Using UPET 0.3.1 with PET-OMat-S, we computed the minimum optical phonon frequency and maximum zone-centre phonon frequency without LO shift of 7 crystals of three elements. The results are listed in the table.

| crystal | min. optical phonon at Γ (cm⁻¹) | max. phonon at Γ, no LO shift (cm⁻¹) |
|---|---|---|
| Si3Sn3P8 (P-6) | -104.4 | 473.07 |
| Si3Pb3N8 (P-6) | -156.5 | 866.77 |
| TiTaAl6 (P4/mmm) | 130.1 | 350.52 |
| KGaBr3 (R3c) | -116.8 | 136.32 |
| TaVSe4 (Cmmm) | 18.1 | 277.48 |
| Be3BiSb (Pmm2) | -81.9 | 448.85 |
| Ga2BiN3 (P3m1) | 48.8 | 608.09 |

TiTaAl6 came out with the highest minimum optical phonon frequency, 130.1 cm⁻¹, and Si3Pb3N8 with the lowest minimum optical phonon frequency, -156.5 cm⁻¹. Within this set of crystals, maximum zone-centre phonon frequency without LO shift and minimum optical phonon frequency showed no clear connection. Some frequencies in the phonon table were listed as negative. These were imaginary frequencies, and they showed that the structure was not stable in the form we calculated.